Calculated values of mean nearest-neighbour distance and band gap for 14 crystals of space group Cc follow. Method: PBE. Program: SIESTA. The formula, not the calculation, gives the mean atomic mass.

```
crystal	mean nearest-neighbour distance (Å)	band gap (eV)	mean atomic mass (u)
GaIn2Sb3	2.7634	0.00	110.77
LiAsSe2	2.5180	0.63	59.95
AlGa2N3	1.9283	2.35	34.74
PdPtSi2	2.4640	0.00	89.42
InAgTeS	2.6286	0.22	95.59
SiCO4	1.4697	6.27	17.35
GeCO4	1.5348	3.11	24.77
TaNb3P4	2.5429	0.00	72.95
GaIn2As3	2.5675	0.00	87.35
GaIn2P3	2.4639	0.75	65.38
GeSn3	2.7260	0.00	107.19
ReMoO5	1.8969	0.00	51.74
GaIn2N3	2.0493	0.18	56.90
NbSbO5	1.9448	1.71	42.09
```

Mean band gap: 2.77 eV for the 4 crystals that contain oxygen, 0.41 eV for the rest. Crystals with a higher mean atomic mass mostly have a smaller band gap. Against this, InAgTeS has a higher mean atomic mass than ReMoO5 (95.59 u against 51.74 u) but a larger band gap (0.22 eV against 0.00 eV).